All values below are calculated results, not measurements: density, band gap and mean nearest-neighbour distance of 15 crystals of space group P1, obtained with r2SCAN using the unnamed plane-wave code.

\begin{tabular}{lrrr}
\hline
crystal & density (g/cm³) & band gap (eV) & mean nearest-neighbour distance (Å) \\
\hline
Nb4As3P & 7.58 & 0.000 & 2.584 \\
Cd2Cu4Si2Te7Se & 5.66 & 0.000 & 2.530 \\
Ta5NbC2N & 14.01 & 0.000 & 2.167 \\
HfTi3Se8 & 6.10 & 0.174 & 2.548 \\
Hf3TiSe8 & 7.38 & 0.520 & 2.625 \\
AlCd2AgTe4 & 5.45 & 0.630 & 2.695 \\
PtSi3P2 & 5.51 & 0.704 & 2.289 \\
Zn4Cd8Te4Se3S5 & 5.27 & 1.156 & 2.518 \\
Zn4Cd8Te4SeS7 & 5.14 & 1.196 & 2.505 \\
AlGaIn2AsP3 & 4.35 & 1.327 & 2.427 \\
MgZnSn6O8 & 5.46 & 1.435 & 2.090 \\
AlGaCu2SeS3 & 4.31 & 1.509 & 2.294 \\
AlGaInP3 & 3.82 & 1.762 & 2.390 \\
Y2Al2GaInN6 & 5.12 & 2.813 & 1.982 \\
Li8Se3SO16 & 2.75 & 5.076 & 1.692 \\
\hline
\end{tabular}

4 of the crystals contain sulfur. Their mean band gap is 2.234 eV, compared with 0.851 eV for the rest. In most cases, the crystal with the larger band gap has the lower density.

The tendency breaks for Hf3TiSe8 and Cd2Cu4Si2Te7Se. Although the band gap of Hf3TiSe8 (0.520 eV) is larger than that of Cd2Cu4Si2Te7Se (0.000 eV), the density of Hf3TiSe8 (7.38 g/cm³) is higher than that of Cd2Cu4Si2Te7Se (5.66 g/cm³). A further exception is MgZnSn6O8 against Zn4Cd8Te4Se3S5. MgZnSn6O8 has 1.435 eV for band gap and Zn4Cd8Te4Se3S5 has 1.156 eV, so MgZnSn6O8 has the larger band gap, while the density of MgZnSn6O8 (5.46 g/cm³) is higher than that of Zn4Cd8Te4Se3S5 (5.27 g/cm³).